This table gives 7 crystals of space group Im-3m with their lattice parameter a, formation energy and density, calculated in VASP with SCAN.

| crystal | a (Å) | formation energy (eV/atom) | density (g/cm³) |
|---|---|---|---|
| Cs3RbI4 | 9.114 | -1.8574 | 4.4 |
| WMo7 | 6.291 | -0.0076 | 11.4 |
| Cs3RbF4 | 7.135 | -2.8077 | 5.1 |
| Cs3RbBr4 | 8.534 | -2.0949 | 4.3 |
| Ta7Ag | 6.520 | 0.1198 | 16.5 |
| AgMo7 | 6.307 | 0.2839 | 10.3 |
| Cs3RbCl4 | 8.160 | -2.2327 | 3.8 |

Of all entries, AgMo7 has the highest formation energy, 0.2839 eV/atom, and Cs3RbF4 the lowest formation energy, -2.8077 eV/atom. Crystals with a higher formation energy mostly have a higher density, with some exceptions.

Cs3RbBr4 and Cs3RbF4 go against this: Cs3RbBr4 has the higher formation energy (-2.0949 eV/atom against -2.8077 eV/atom) but the lower density (4.3 g/cm³ against 5.1 g/cm³). Formation energy increases steadily down the group (Cs3RbF4 -2.8077 eV/atom, Cs3RbCl4 -2.2327 eV/atom, Cs3RbBr4 -2.0949 eV/atom, Cs3RbI4 -1.8574 eV/atom).